### Values of mean nearest-neighbour distance and lattice parameter c for crystals of the WC type

In the following table, 6 crystals of the WC type are compared by their mean nearest-neighbour distance and lattice parameter c, as calculated with PBE+D3(BJ) in CP2K 2026.2.

```
crystal  mean nearest-neighbour distance (Å)  c (Å)
LiMg                                    3.05   4.96
SnP                                     2.81   3.58
InP                                     2.78   3.45
InN                                     2.38   2.94
BP                                      2.16   2.62
AlN                                     2.07   2.56
```

Of the crystals listed, LiMg has the largest mean nearest-neighbour distance, at 3.05 Å, and AlN has the smallest, at 2.07 Å. Ordered by mean nearest-neighbour distance, the crystals appear in exactly the same sequence as when ordered by lattice parameter c.